Calculations with WC, performed in SIESTA, provide the minimum optical phonon frequency, maximum zone-centre phonon frequency without LO shift and Fermi velocity of the 13 crystals of three elements shown below.

```
crystal            min. optical phonon at Γ (cm⁻¹)  max. phonon at Γ, no LO shift (cm⁻¹)  mean Fermi velocity (×10⁵ m/s)
Mg2CdAg (Heusler)                            89.37                                 246.9                            13.1
LiAl2Pd (Heusler)                           195.66                                 448.5                            10.9
LiIn2Pd (Heusler)                           117.03                                 331.1                            10.4
CuPtSn2 (P-3m1)                             100.53                                 226.0                             9.4
InAgO (P4/mmm)                              -66.88                                 336.6                             5.6
GePb2C (R3m)                                 37.54                                 435.4                             5.6
LaInCu2 (Heusler)                            91.24                                 169.8                             5.4
Al2NiRu (P4/mmm)                            169.53                                 391.0                             5.2
MnTlNi2 (Heusler)                           165.44                                 208.7                             4.6
MgCuS2 (C2/m)                                72.29                                 322.5                             4.4
Ti2CdPb (Pmmm)                               71.45                                 230.1                             3.1
NiPdO2 (R-3m)                               141.80                                 632.8                             3.1
CoNi2Sn (F-43m)                             188.55                                 257.1                             2.1
```

Within this set, the minimum optical phonon frequency does not follow the Fermi velocity in any recognizable way. Negative entries in the phonon frequency table represent imaginary frequencies. Such frequencies show that the structure is unstable in the form given.